**Comparison of volume per atom and maximum atomic spin moment across crystals of space group R3m**

The table lists the volume per atom and maximum atomic spin moment of 6 crystals of space group R3m, calculated with PBE in VASP 6.6.1.

```json
[
  {"crystal": "Li2FeCo3O8", "volume per atom (Å³)": 9.4, "max. spin moment of an atom (μB)": 3.6},
  {"crystal": "MnFeAs2O6", "volume per atom (Å³)": 13.1, "max. spin moment of an atom (μB)": 3.8},
  {"crystal": "YZrCo6", "volume per atom (Å³)": 13.9, "max. spin moment of an atom (μB)": 1.3},
  {"crystal": "Ni4SnAs10", "volume per atom (Å³)": 20.5, "max. spin moment of an atom (μB)": 0.0},
  {"crystal": "KCrSeS", "volume per atom (Å³)": 22.2, "max. spin moment of an atom (μB)": 3.0},
  {"crystal": "Y16Mg3AlNi4", "volume per atom (Å³)": 26.2, "max. spin moment of an atom (μB)": 0.0}
]
```

A larger volume per atom generally goes with a smaller maximum atomic spin moment. MnFeAs2O6 and Li2FeCo3O8 depart from this. MnFeAs2O6 has the larger volume per atom (13.1 Å³ against 9.4 Å³), yet its maximum atomic spin moment is larger (3.8 μB against 3.6 μB). Of all entries, Y16Mg3AlNi4 has the largest volume per atom, at 26.2 Å³. Li2FeCo3O8 has the smallest, at 9.4 Å³.